**Computed electronic permittivity, volume per atom and band gap, crystals of three elements**

Calculated values of electronic permittivity, volume per atom and band gap follow for 13 crystals of three elements. Method: PBEsol. Program: unnamed code.

\begin{tabular}{lrrr}
\hline
crystal & electronic relative permittivity & volume per atom (Å³) & band gap (eV) \\
\hline
Sr3CaO4 (Pm-3m) & 3.876 & 16.067 & 3.2 \\
NaBiS2 (R-3m) & 8.628 & 23.456 & 1.4 \\
YScO3 (Cm) & 4.435 & 13.290 & 3.8 \\
Mg5CdTe6 (P31m) & 5.972 & 33.511 & 2.1 \\
Ti3SnO8 (Immm) & 6.818 & 10.802 & 1.7 \\
MgZnSe2 (P-4m2) & 5.958 & 24.187 & 1.8 \\
Ba4CdO5 (I4/m) & 4.723 & 18.997 & 2.1 \\
Cs2PtCl6 (Fm-3m) & 3.238 & 29.536 & 2.0 \\
SrZrO3 (R3c) & 4.651 & 13.742 & 3.7 \\
Nb6PbO16 (Amm2) & 6.827 & 12.892 & 1.7 \\
AlInP2 (R3m) & 9.495 & 22.805 & 1.3 \\
KTaO3 (cubic perovskite) & 5.459 & 12.660 & 2.1 \\
CuScO2 (P6\_3/mmc) & 6.104 & 12.531 & 2.3 \\
\hline
\end{tabular}

On the whole, the electronic permittivity is lower where the band gap is larger. CuScO2 and Cs2PtCl6 are an exception. The band gap of CuScO2, 2.3 eV, exceeds that of Cs2PtCl6, 2.0 eV, yet the electronic permittivity of CuScO2 is higher: 6.104 against 3.238. At the top of the range in electronic permittivity stands AlInP2, with 9.495. At the bottom stands Cs2PtCl6, with 3.238.